We calculated the minimum direct gaps of 10 crystals of two elements. The calculations used HSE06@PBE and were run in GPAW. The structures used here were relaxed with PBE before these calculations were made. The mean atomic mass comes from the formula, not from the calculations.

| crystal | structure | minimum direct gap (eV) | mean atomic mass (u) |
|---|---|---|---|
| HfO2 | I4_1/amd | 6.5 | 70.2 |
| ZrO2 | Pca2_1 | 6.0 | 41.1 |
| BaI2 | fluorite | 4.5 | 130.4 |
| NaO | P-62m | 4.2 | 19.5 |
| PbCl2 | rutile | 4.0 | 92.7 |
| SnO2 | P3_121 | 3.4 | 50.2 |
| Bi2O3 | Fdd2 | 3.4 | 93.2 |
| BaC2 | R-3m | 3.2 | 53.8 |
| Cs3Sb | Fm-3m | 1.6 | 130.1 |
| SiGe | R3m | 1.0 | 50.4 |

The minimum direct gap ranges from 1.0 eV for SiGe to 6.5 eV for HfO2. The mean atomic mass does not follow the minimum direct gap in any clear way here.